Point defects in crystals that contain magnesium and their maximum shift of a host atom, outward shift of the neighbours, maximum atomic spin moment and maximum gap near the Fermi level

The table below lists the maximum shift of a host atom, outward shift of the neighbours, maximum atomic spin moment and maximum gap near the Fermi level of 6 point defects in crystals that contain magnesium, as calculated with PBEsol in the unnamed plane-wave code.

```
crystal    crystal structure                                               defect  max. shift of a host atom (Å)  mean outward shift of neighbours (Å)  max. spin moment of an atom (μB)  max. gap near the Fermi level (eV)
Mg2ZnCdO4               P3m1           Mg vacancy (site 2 of 2), cell of 31 atoms                          0.264                                  0.21                              0.39                                0.87
Mg3Al2N4                C2/c                         Al vacancy, cell of 35 atoms                          1.856                                  0.16                              0.28                                2.62
Mg3MnO4                 C2/m  O vacancy (next to 5 Mg and 1 Mn), cell of 31 atoms                          0.111                                  0.00                              4.03                                0.63
MgS                   P6_3mc           Mg vacancy (site 1 of 4), cell of 47 atoms                          0.077                                  0.03                              0.31                                2.84
Mg7ZnO8                 Cmmm           Mg vacancy (site 3 of 4), cell of 63 atoms                          0.184                                  0.16                              0.19                                3.61
MgGa2GeN4                I-4                         Mg vacancy, cell of 31 atoms                          0.159                                  0.15                              0.35                                1.00
```

A tendency can be seen in the table: a larger maximum gap near the Fermi level mostly comes with a smaller maximum atomic spin moment. Not every pair follows this pattern. For the Mg vacancy in MgS the maximum gap near the Fermi level is 2.84 eV and for the Al vacancy in Mg3Al2N4 it is 2.62 eV, so the Mg vacancy in MgS has the larger maximum gap near the Fermi level, yet the maximum atomic spin moment of the Mg vacancy in MgS, 0.31 μB, is larger than the 0.28 μB of the Al vacancy in Mg3Al2N4. The maximum gap near the Fermi level is largest for the Mg vacancy in Mg7ZnO8, at 3.61 eV, and smallest for the O vacancy in Mg3MnO4, at 0.63 eV.